Calculated density and effective electron mass for crystals that contain potassium

Each row is one of 8 crystals that contain potassium. The columns hold the density and effective electron mass. We calculated them in SIESTA with PBEsol.

| crystal | density (g/cm³) | electron mass (mₑ) |
|---|---|---|
| K2TaNbO6 (R3m) | 5.857 | 0.456 |
| KScZr2O6 (Amm2) | 4.321 | 1.429 |
| CsKF2 (P4/mmm) | 3.879 | 0.469 |
| K3AgBr4 (Pm-3m) | 3.614 | 0.294 |
| KBr (CsCl type) | 3.261 | 0.323 |
| K4HgP2 (R-3m) | 2.899 | 0.284 |
| K2SnCl6 (Fm-3m) | 2.865 | 0.429 |
| KH2N (I-4) | 1.203 | 0.567 |

Sort the crystals by the effective electron mass, and the density shows no clear pattern. KScZr2O6 has the largest effective electron mass in the table, at 1.429 mₑ. K4HgP2 has the smallest effective electron mass, at 0.284 mₑ.